Results for crystals of four elements: elastic constant C12, Debye temperature and elastic constant C11

Using MACE at the MACE-MPA-0 level, I obtained the elastic constant C12, Debye temperature and elastic constant C11 of 11 crystals of four elements, as listed below.

```
crystal,structure,C12 (GPa),elastic Debye temperature (K),C11 (GPa)
Ge3SnTeSe3,P4/mmm,12.18,247.71,141
Al4FeHgSe8,F-43m,57.17,243.32,79
RbHf2InO6,P4/mmm,74.38,415.24,249
Ba2YNbO6,Fm-3m,76.27,452.84,245
Sr2ScTaO6,P4/mmm,80.98,529.29,318
ZrMoSiN,R3m,91.77,319.09,194
Ba2LaRuO6,R-3,112.41,286.66,171
NbAlNiRu,P4mm,123.37,371.58,290
Gd2AlGaO6,R3,137.77,420.33,259
HfCr5CN5,P3m1,137.88,619.51,364
VWCN,P3m1,247.07,545.60,544
```

Among these crystals, the Debye temperature of HfCr5CN5 is highest, at 619.51 K, while that of Al4FeHgSe8 is lowest, at 243.32 K. Crystals with a higher Debye temperature mostly have a higher elastic constant C11 as well. One counterexample is Ba2YNbO6 compared with NbAlNiRu. Its Debye temperature is higher (452.84 K versus 371.58 K), while its elastic constant C11 is lower (245 GPa versus 290 GPa).